### Exercise on crystals of three elements: shear modulus, elastic constant C33 and elastic constant C12

For this exercise we calculated the shear modulus, elastic constant C33 and elastic constant C12 of 19 crystals of three elements with PBEsol, using Quantum ESPRESSO, and collected the results in the table. Unlike the other values, the mean atomic mass needs no calculation beyond the formula.

```
crystal	structure	shear modulus (GPa)	C33 (GPa)	C12 (GPa)	mean atomic mass (u)
LiHO	R3m	24.77	106.2	44.5	8.0
NaScF4	R-3m	33.58	85.6	62.5	24.0
KAsF6	R-3	2.96	11.3	-1.2	28.5
NaMoO2	R-3m	99.29	295.7	101.0	37.7
SrHCl	P4/nmm	26.18	61.5	23.0	41.4
TaSi2C3	I-4m2	80.76	319.8	77.4	45.5
ScCu2Si2	I4/mmm	73.57	251.6	81.4	45.6
Ga2InN3	I-4m2	81.62	235.0	60.8	49.4
HfGeO4	P-42_1m	113.89	472.5	179.4	52.5
AlIn3N4	P3m1	61.47	275.2	107.6	53.4
ScInS2	R3m	29.67	118.8	29.0	56.0
NbAlCo2	P4/mmm	100.82	320.9	142.7	59.4
LaAl3Pd2	P6/mmm	57.99	215.6	68.4	72.1
GaCuSe2	I-42d	30.75	97.8	59.2	72.8
LiTaSe3	R3c	21.95	95.4	28.2	85.0
TaCo2Ru	P4/mmm	142.08	414.1	256.6	100.0
ScAuTe2	R-3m	9.55	182.3	21.6	124.3
Hg4Se3S	P-4m2	14.23	63.3	33.7	133.9
SrAuSb	P6_3/mmc	30.87	60.1	62.9	135.5
```

Compare the elastic constant C12 with the shear modulus: where one is higher, the other is usually higher too. AlIn3N4 and Ga2InN3 go against this. The elastic constant C12 is higher for AlIn3N4 (107.6 GPa) than for Ga2InN3 (60.8 GPa), whereas the shear modulus of AlIn3N4, 61.47 GPa, is lower than that of Ga2InN3, 81.62 GPa. No crystal in the table exceeds TaCo2Ru in elastic constant C12 (256.6 GPa), and none falls below KAsF6 (−1.2 GPa).